The table lists the longitudinal speed of sound and Poisson's ratio of 10 crystals of two elements, calculated with PBEsol in VASP.

```
crystal  structure  longitudinal speed of sound (km/s)  Poisson's ratio
Si5Ge3       P-43m                                 6.8           0.2191
PdRh        P4/mmm                                 5.6           0.3174
HfS2         Fd-3m                                 3.8           0.2218
Si5Sn3       P-4m2                                 5.5           0.2477
CoAs     NiAs type                                 5.9           0.3041
NaCl     rock salt                                 4.6           0.2569
PtW3         Pm-3n                                 4.9           0.3444
BaSi2       P4_132                                 4.9           0.2473
CeO2      fluorite                                 6.4           0.3164
Mg3Cd     P6_3/mmc                                 4.6           0.2609
```

The table shows no clear relation between the longitudinal speed of sound and the Poisson's ratio. The longitudinal speed of sound ranges from 3.8 km/s for HfS2 to 6.8 km/s for Si5Ge3.